## On the band gaps of crystals that contain indium

For 17 crystals that contain indium, the table gives the band gaps as calculated with r2SCAN in VASP. The crystal structures had been relaxed beforehand with PBE. The mean atomic mass is not a result of the calculations but follows directly from the formula.

| crystal | structure | mean atomic mass (u) | band gap (eV) |
|---|---|---|---|
| ScInSi2O7 | C2 | 29.8 | 4.09 |
| Al3InN4 | Cm | 31.5 | 2.63 |
| ScInN2 | I-42d | 46.9 | 2.16 |
| ScAl2InN4 | Pmm2 | 33.7 | 1.62 |
| Al3InAs3P | R3m | 56.4 | 1.35 |
| InBN2 | R3m | 38.4 | 1.06 |
| GaInAsP | Pmc2_1 | 72.6 | 0.74 |
| InAgS2 | I-42d | 71.7 | 0.71 |
| Al2GaIn2Sb5 | Cm | 96.2 | 0.54 |
| GaInN2 | R3m | 53.1 | 0.40 |
| BaNaGaIn2P4 | P-42m | 64.8 | 0.00 |
| In3BiAsP | Pm | 109.9 | 0.00 |
| GaIn2Au3Sb2 | Pmm2 | 141.7 | 0.00 |
| InFeCo2 | Heusler | 72.1 | 0.00 |
| Ga2In2As3P | R3m | 78.1 | 0.00 |
| In2Ni3Au2 | Cm | 114.2 | 0.00 |
| BeInP | P4/nmm | 51.6 | 0.00 |

As a tendency, the band gap is smaller in those crystals whose mean atomic mass is higher. GaInAsP and BeInP go against this tendency: GaInAsP has the higher mean atomic mass of the two (72.6 u against 51.6 u), yet its band gap, 0.74 eV, is larger than that of BeInP, 0.00 eV. Taking the 3 crystals that contain scandium as a group, their mean band gap is 2.62 eV, against 0.53 eV for all others. These calculations leave open whether all the crystals can be made, and a number of them exist only on paper.